# Calculated bulk modulus and transverse speed of sound for crystals that contain zinc

I calculated the bulk modulus and transverse speed of sound of 8 crystals that contain zinc with Stillinger-Weber in LAMMPS, and the table below lists the results.

| crystal | bulk modulus (GPa) | transverse speed of sound (km/s) |
|---|---|---|
| ZnCdHgTe3 (P3m1) | 46.64 | 1.659 |
| ZnCdHgSe3 (C222_1) | 56.65 | 1.960 |
| Zn3CdTe3Se (P3m1) | 53.31 | 1.968 |
| Zn3Cd3Te4S2 (Pm) | 59.70 | 2.190 |
| ZnSe (P6_3mc) | 62.69 | 2.267 |
| Zn8Cd2TeSe4S5 (Pm) | 76.42 | 2.623 |
| Zn4Cd2Se3S3 (Cm) | 73.32 | 2.663 |
| Zn5Cd3S8 (P3m1) | 81.88 | 2.814 |

Where the transverse speed of sound is higher, the bulk modulus tends to be higher too, with some exceptions. An exception I find is Zn3CdTe3Se, whose transverse speed of sound (1.968 km/s) is higher than that of ZnCdHgSe3 (1.960 km/s) while its bulk modulus (53.31 GPa) is lower than that of ZnCdHgSe3 (56.65 GPa). Averaged over the 4 crystals that contain sulfur, the bulk modulus is 72.83 GPa. For the rest it is 54.82 GPa. The bulk modulus ranges from 46.64 GPa for ZnCdHgTe3 to 81.88 GPa for Zn5Cd3S8.